# The densities of states near the Fermi level of crystals that contain cobalt

For this part of the work we calculated the densities of states near the Fermi level of 8 crystals that contain cobalt, using revPBE as implemented in GPAW, and the results are collected in the table below. The geometries entering these calculations come from an earlier relaxation with LDA. The mean atomic mass in the table is not a result of the calculations but follows directly from the formula.

| crystal | structure | DOS within 0.2 eV of the Fermi level (states/eV per atom) | mean atomic mass (u) |
|---|---|---|---|
| VCoS4 | Cmmm | 0.63 | 39.69 |
| CoNiSi4 | R-3m | 0.17 | 38.33 |
| ZnCo6GeC2 | P4/mmm | 0.58 | 51.56 |
| CoNiPtSi6 | Imm2 | 0.15 | 53.47 |
| CoNiOsSi6 | Imm2 | 0.34 | 52.93 |
| FeCo | CsCl type | 0.80 | 57.39 |
| CoNiIrSi6 | Imm2 | 0.26 | 53.15 |
| CoNiRuSi6 | Imm2 | 0.33 | 43.02 |

Knowing the mean atomic mass of a crystal in this table tells us little about its density of states near the Fermi level. The highest density of states near the Fermi level in the table belongs to FeCo (0.80 states/eV per atom), and the lowest to CoNiPtSi6 (0.15 states/eV per atom). The mean density of states near the Fermi level of the 5 crystals that contain silicon is 0.25 states/eV per atom. The crystals that remain have a mean density of states near the Fermi level of 0.67 states/eV per atom.